Computed mean nearest-neighbour distance, density and Young's modulus across crystals that contain sulfur

For 7 crystals that contain sulfur, the mean nearest-neighbour distance, density and Young's modulus were calculated with PET-MAD-S 1.6, using UPET, and the results are collected in the table.

| crystal | structure | mean nearest-neighbour distance (Å) | density (g/cm³) | Young's modulus (GPa) |
|---|---|---|---|---|
| AlGaAg2S4 | Aem2 | 2.30 | 4.231 | 31 |
| GeSeS | C2 | 2.29 | 3.886 | 37 |
| Cu2SeS | P3m1 | 2.27 | 5.319 | 53 |
| MgZn4Cd3Se3S5 | Cm | 2.42 | 4.563 | 58 |
| Pb2SeS | Imma | 3.02 | 7.748 | 64 |
| Cd3Se2S | Immm | 2.77 | 6.633 | 84 |
| Ge2SnS3 | P-3m1 | 2.76 | 4.640 | 85 |

Of all crystals in the table, Ge2SnS3 has the highest Young's modulus, at 85 GPa, and AlGaAg2S4 the lowest, at 31 GPa. In most pairs of crystals, the one with the larger mean nearest-neighbour distance also has the higher Young's modulus. AlGaAg2S4 and Cu2SeS go against this tendency: AlGaAg2S4 has the larger mean nearest-neighbour distance (2.30 Å against 2.27 Å), yet its Young's modulus is lower, 31 GPa against 53 GPa.